Calculated densities of states near the Fermi level of 15 crystals that contain tungsten. Method LDA, program VASP. Structures were relaxed beforehand with PBE+D3(BJ). The mean atomic mass is not a calculated result. It follows from the formula.

| crystal | mean atomic mass (u) | DOS within 0.2 eV of the Fermi level (states/eV per atom) |
|---|---|---|
| NbWTe4 (Cm) | 131 | 0.53 |
| PtWTe2S2 (P-6m2) | 116 | 0.55 |
| WSe3 (ReO3 type) | 105 | 0.70 |
| WSe3 (P4/nmm) | 105 | 0.34 |
| ReWTeS3 (P3m1) | 99 | 0.49 |
| NbWSe4 (P-6m2) | 99 | 0.46 |
| ReWSe2S2 (P-6m2) | 99 | 0.37 |
| TaWSe2S2 (P-6m2) | 98 | 0.47 |
| ReWSeS3 (P3m1) | 91 | 0.55 |
| RuWAs2Cl2 (P-6m2) | 84 | 0.49 |
| TaWS4 (P-6m2) | 82 | 0.39 |
| CrWAs2Cl2 (P-6m2) | 76 | 0.78 |
| RuWO4 (P-6m2) | 58 | 0.69 |
| NbWO4 (P-6m2) | 57 | 0.43 |
| WMoC2O2 (Cm) | 56 | 0.30 |

CrWAs2Cl2 tops the table in density of states near the Fermi level with 0.78 states/eV per atom, and WMoC2O2 comes last with 0.30 states/eV per atom. In this table, density of states near the Fermi level does not follow mean atomic mass in any clear way. RuWO4 and NbWO4 have nearly the same mean atomic mass (58 u, 57 u) but clearly different density of states near the Fermi level (0.69 states/eV per atom, 0.43 states/eV per atom).